### Computed lattice parameter a, density and formation energy of crystals of space group P-42m that contain tellurium

The table holds calculated lattice parameter a, density and formation energy. It covers 7 crystals of space group P-42m that contain tellurium. The method is PET-OMAD-S, and the program is UPET.

```json
[
  {"crystal": "ZnAl2Te4", "a (Å)": 5.881, "density (g/cm³)": 5.025, "formation energy (eV/atom)": -0.4026},
  {"crystal": "Al2CdTe4", "a (Å)": 5.947, "density (g/cm³)": 5.069, "formation energy (eV/atom)": -0.3897},
  {"crystal": "CaAl2Te4", "a (Å)": 5.930, "density (g/cm³)": 4.014, "formation energy (eV/atom)": -0.6216},
  {"crystal": "Cd4TeSe2S", "a (Å)": 6.124, "density (g/cm³)": 5.556, "formation energy (eV/atom)": -0.5176},
  {"crystal": "Al2HgTe4", "a (Å)": 5.936, "density (g/cm³)": 5.735, "formation energy (eV/atom)": -0.3260},
  {"crystal": "Zn4TeSe2S", "a (Å)": 5.680, "density (g/cm³)": 5.253, "formation energy (eV/atom)": -0.6140},
  {"crystal": "TaNbCu6Te8", "a (Å)": 5.869, "density (g/cm³)": 6.883, "formation energy (eV/atom)": -0.2105}
]
```

Sorting by density gives no clear order in lattice parameter a. The lattice parameter a ranges from 5.680 Å for Zn4TeSe2S to 6.124 Å for Cd4TeSe2S.